**Computed elastic constant C44 and volume per atom for a set of crystals of two elements**

For 9 crystals of two elements I computed the elastic constant C44 and volume per atom with PBEsol in Quantum ESPRESSO. The table gives the results.

```
crystal     structure  C44 (GPa)  volume per atom (Å³)
HgTe           P3_121         19                  29.8
Ca2Si    antifluorite         21                  29.7
CdPd        CsCl type         80                  16.5
LiPt2     cubic Laves        107                  16.5
ScCu2          I4/mmm         56                  14.5
ScN       zinc blende         70                  14.2
AlPd        CsCl type         90                  14.1
VMn         CsCl type         95                  11.4
TaC         rock salt        182                  10.9
```

Of all entries, TaC shows the highest elastic constant C44, at 182 GPa, while the lowest elastic constant C44 belongs to HgTe, at 19 GPa. As a tendency, the crystals whose volume per atom is larger have a lower elastic constant C44. One exception is LiPt2: its volume per atom is larger than that of ScN (16.5 Å³ against 14.2 Å³), yet its elastic constant C44 is higher (107 GPa against 70 GPa).